**Table of crystals that contain lead with formation energy, volume per atom and elastic constant C33**

Below are 8 crystals that contain lead with their formation energy, volume per atom and elastic constant C33. All values are calculated: LDA, run in GPAW.

```
crystal     structure  formation energy (eV/atom)  volume per atom (Å³)  C33 (GPa)
CsPbBr2Cl      P4/mmm                      -1.559                 36.90      67.56
SiGe2Pb         P-4m2                       0.204                 25.15      92.01
Ca2ZrPbO6      P4/mmm                      -2.651                 13.69     320.01
CdPb2Se3        P-3m1                      -0.495                 25.33      88.74
Sr2ZrPbO6      P4/mmm                      -2.806                 14.02     313.29
SnPb2TeSe2     I4/mmm                      -0.427                 28.22     148.16
PbClF          P4/nmm                      -1.978                 18.90      84.30
Ba2ZrPbO6      P4/mmm                      -2.868                 14.60     297.12
```

A larger volume per atom tends to go with a lower elastic constant C33, though not in every case. Compare SnPb2TeSe2 and PbClF. The volume per atom of SnPb2TeSe2 is larger (28.22 Å³ against 18.90 Å³), but its elastic constant C33, 148.16 GPa, is higher than that of PbClF, 84.30 GPa.

Measured volumes are usually a little larger than those from LDA, so the densities here are likely slightly high.